We ran PBEsol calculations in VASP 6.6.1 on 7 crystals that contain oxygen, and the table shows the resulting effective hole mass, band gap and effective electron mass.

| crystal | hole mass (mₑ) | band gap (eV) | electron mass (mₑ) |
|---|---|---|---|
| TaNb2AsO10 (P4mm) | 1.411 | 0.926 | 0.376 |
| SiGe2SnO8 (P3m1) | 2.641 | 2.721 | 0.400 |
| TiO2 (Pbcn) | 1.463 | 2.629 | 1.945 |
| Y4ZnN4O (P-43m) | 0.785 | 0.327 | 0.400 |
| TiMn2MoO7 (Cm) | 1.121 | 0.348 | 1.767 |
| HfSiSn2O8 (P3m1) | 3.219 | 2.846 | 0.689 |
| Hf3SnO8 (P4/mmm) | 0.858 | 1.710 | 0.359 |

Of all the crystals in the table, HfSiSn2O8 has the largest band gap at 2.846 eV, while Y4ZnN4O has the smallest at 0.327 eV. There is a general tendency for the band gap to be larger in crystals whose effective hole mass is larger, with some exceptions. The tendency does not hold for TaNb2AsO10 and Hf3SnO8. Although the effective hole mass of TaNb2AsO10 is larger (1.411 mₑ against 0.858 mₑ), its band gap is smaller than that of Hf3SnO8 (0.926 eV against 1.710 eV).

Whether all of these crystals can be made is not something these calculations can answer, and some of them exist only on paper.